What follows are calculated ionisation energy, mean nearest-neighbour distance, surface energy and electron affinity for 8 films with (110) faces. I did the calculations in VASP at the PBEsol level.

| crystal | crystal structure | film | ionisation energy (eV) | mean nearest-neighbour distance (Å) | surface energy (J/m²) | electron affinity (eV) |
|---|---|---|---|---|---|---|
| CsBr(110) | CsCl type | 15.0 Å | 5.23 | 3.64 | 0.152 | 1.270 |
| Y2Si2O7(110) | C2/m | 5.4 Å | 6.16 | 1.74 | 1.144 | 2.414 |
| ZnCdTe2(110) | I-42d | 8.9 Å | 5.26 | 2.64 | 0.297 | 3.652 |
| ScInN2(110) | P4/mmm | 9.1 Å | 3.89 | 2.22 | 1.039 | 3.791 |
| HgTe(110) | zinc blende | 13.8 Å | 4.82 | 2.78 | 0.182 | 4.552 |
| BSi2As(110) | I-42d | 3.6 Å | 4.83 | 2.00 | 1.275 | 4.612 |
| TiSnSe4(110) | Imma | 10.4 Å | 5.73 | 2.51 | 0.277 | 5.271 |
| TiO2(110) | rutile | 13.0 Å | 7.42 | 1.87 | 0.531 | 5.369 |

The mean nearest-neighbour distance ranges from 1.74 Å for Y2Si2O7(110) up to 3.64 Å for CsBr(110). There is a loose tendency for crystals with a larger mean nearest-neighbour distance to have a lower surface energy. Compare ZnCdTe2(110) with TiSnSe4(110). The mean nearest-neighbour distance of ZnCdTe2(110) is 2.64 Å, that of TiSnSe4(110) 2.51 Å, but the surface energy of ZnCdTe2(110), 0.297 J/m², is higher than that of TiSnSe4(110), 0.277 J/m².